For 13 crystals of space group Pmc2_1, the table reports the volume per atom and density. These are calculated values: UPET was used with PET-OMat-S throughout. The mean atomic mass needs no calculation. It is given by the formula of each crystal.

\begin{tabular}{lrrr}
\hline
crystal & volume per atom (Å³) & mean atomic mass (u) & density (g/cm³) \\
\hline
AlBN2 & 8.184 & 16.5 & 3.338 \\
HfVO4 & 18.617 & 48.9 & 4.362 \\
ZrSiC2 & 13.046 & 35.8 & 4.561 \\
ZrTiSi2 & 16.453 & 48.8 & 4.927 \\
In2AsP & 28.022 & 83.9 & 4.971 \\
TiPdSi2 & 14.953 & 52.6 & 5.843 \\
Al2CoNi & 12.170 & 42.9 & 5.853 \\
AlNi2As & 13.481 & 54.8 & 6.753 \\
Hg2SeS & 28.896 & 128.1 & 7.359 \\
CoPtSi2 & 13.456 & 77.5 & 9.570 \\
CoPtSiGe & 14.246 & 88.7 & 10.337 \\
PdPtSiGe & 15.978 & 100.6 & 10.450 \\
NiPtGe2 & 15.234 & 99.8 & 10.874 \\
\hline
\end{tabular}

As a general tendency, the mean atomic mass is higher where the density is higher. Compare Al2CoNi with HfVO4. Although Al2CoNi has the higher density (5.853 g/cm³, against 4.362 g/cm³ for HfVO4), its mean atomic mass of 42.9 u is lower than the 48.9 u of HfVO4. Compared with Al2CoNi, the crystal HfVO4 has heavier atoms but still a lower density. The larger volume per atom explains this: 18.617 Å³ for HfVO4 and 12.170 Å³ for Al2CoNi. The 4 crystals that contain platinum have a mean density of 10.308 g/cm³, and the others one of 5.330 g/cm³. NiPtGe2 has the highest density in this set, 10.874 g/cm³, while AlBN2 has the lowest, 3.338 g/cm³.